For 12 crystals that contain tin, the table gives minimum optical phonon frequency, mean nearest-neighbour distance and maximum zone-centre phonon frequency without LO shift. The values come from PET-MAD-S 1.6 calculations that I run in UPET.

```
crystal	structure	min. optical phonon at Γ (cm⁻¹)	mean nearest-neighbour distance (Å)	max. phonon at Γ, no LO shift (cm⁻¹)
MgSnN2	P3m1	140.69	2.045	685
ZnAg2SnS4	Pmn2_1	27.47	2.398	337
Si5Sn7	C2	51.53	2.546	423
Zn3Pt3Sn2	Pmm2	32.89	2.637	245
Mg2SnPCl3	P4/mmm	49.59	2.707	272
Ag2PdSn	Heusler	94.38	2.852	148
Sn6Te2SeS3	C2/m	-68.93	2.879	172
CuSn	P4/mmm	52.60	2.899	105
Au7Sn	Fm-3m	47.08	2.964	128
InAg2Sn	P3m1	-27.77	2.980	152
CdSn4Te4Se	I4mm	-70.18	3.028	134
ThSn3	Cu3Au type	64.63	3.329	137
```

Crystals with a larger mean nearest-neighbour distance mostly have a lower maximum zone-centre phonon frequency without LO shift, though not without exception. ThSn3 and CuSn go against this: ThSn3 has the larger mean nearest-neighbour distance (3.329 Å against 2.899 Å), yet its maximum zone-centre phonon frequency without LO shift is higher, 137 cm⁻¹ against 105 cm⁻¹. Of all the crystals here, ThSn3 comes out with the largest mean nearest-neighbour distance (3.329 Å), while MgSnN2 has the smallest (2.045 Å). Some frequencies in the table carry a minus sign. These are imaginary frequencies, and they show that the structure is not stable in this form. Whether all of these crystals can be made is not something these calculations show, and some exist only on paper.